**Defect formation energy and maximum shift of a host atom of silicon vacancies**

This table lists 9 silicon vacancies with their defect formation energy and maximum shift of a host atom. All values were calculated with PET-OMat-S in UPET 0.3.1.

| crystal | crystal structure | defect | defect formation energy (eV) | max. shift of a host atom (Å) |
|---|---|---|---|---|
| NiPdSi2 | P2_1/m | Si vacancy (8-fold site), cell of 31 atoms | 1.1 | 0.135 |
| W2MoSi6 | C222 | Si vacancy (next to 1 Mo, 5 Si and 4 W), cell of 35 atoms | 0.7 | 0.163 |
| Si4SnC5 | R3m | Si vacancy (site 1 of 4), cell of 39 atoms | 6.9 | 0.304 |
| Si3Ge | P3m1 | Si vacancy (next to 3 Ge and 1 Si), −1.5% biaxial strain in the (0001) plane, cell of 35 atoms | 2.6 | 0.335 |
| Si4Ge3Sn | P3m1 | Si vacancy (next to 1 Si and 3 Sn), cell of 31 atoms | 1.3 | 0.367 |
| Si3Sn | R-3m | Si vacancy (next to 4 Si), cell of 31 atoms | 3.2 | 0.508 |
| Si7C | Cm | Si vacancy (site 3 of 7), cell of 31 atoms | 2.7 | 0.618 |
| Pd2Si | P-62m | Si vacancy (site 1 of 2), cell of 26 atoms | 0.0 | 0.751 |
| Si5Sn3 | R3m | Si vacancy (site 3 of 5), cell of 31 atoms | 1.8 | 0.874 |

In this table, maximum shift of a host atom and defect formation energy show no clear relation. For the crystals that contain tin, 4 in number, the mean defect formation energy is 3.3 eV. The rest come to 1.4 eV.

All defects are taken as neutral. Their energies refer to exchange of atoms with the pure elements.